## Computed values of lattice parameter a and Fermi velocity, crystals with the Heusler structure that contain nickel

This table holds the calculated lattice parameter a and Fermi velocity of 12 crystals with the Heusler structure that contain nickel. The calculations were done in VASP 6.6.1 at the LAK level. Keep in mind that the mean atomic mass comes from the chemical formula, not from the calculations.

```
crystal  a (Å)  mean Fermi velocity (×10⁵ m/s)  mean atomic mass (u)
VAlNi2   5.818                             2.6                    49
TiZnNi2  5.912                             3.7                    58
TiAlNi2  5.919                             3.1                    48
TiGaNi2  5.921                             3.0                    59
TaAlNi2  6.007                             3.7                    81
Ni2CuSn  6.027                             6.1                    75
HfAlNi2  6.106                             3.8                    81
ZrAlNi2  6.159                             3.3                    59
TiNi2Sn  6.160                             3.2                    71
TiInNi2  6.172                             3.0                    70
Ti2NiMo  6.226                             3.3                    63
Ni2AgSn  6.263                             6.3                    86
```

Crystals with a higher mean atomic mass mostly have a higher Fermi velocity as well. This does not hold for TiInNi2 and TiZnNi2. The mean atomic mass of TiInNi2 is higher (70 u against 58 u), but its Fermi velocity of 3.0 ×10⁵ m/s is lower than the 3.7 ×10⁵ m/s of TiZnNi2. Going down the group in the series TiAlNi2 3.1 ×10⁵ m/s, ZrAlNi2 3.3 ×10⁵ m/s, HfAlNi2 3.8 ×10⁵ m/s, the Fermi velocity rises at every step.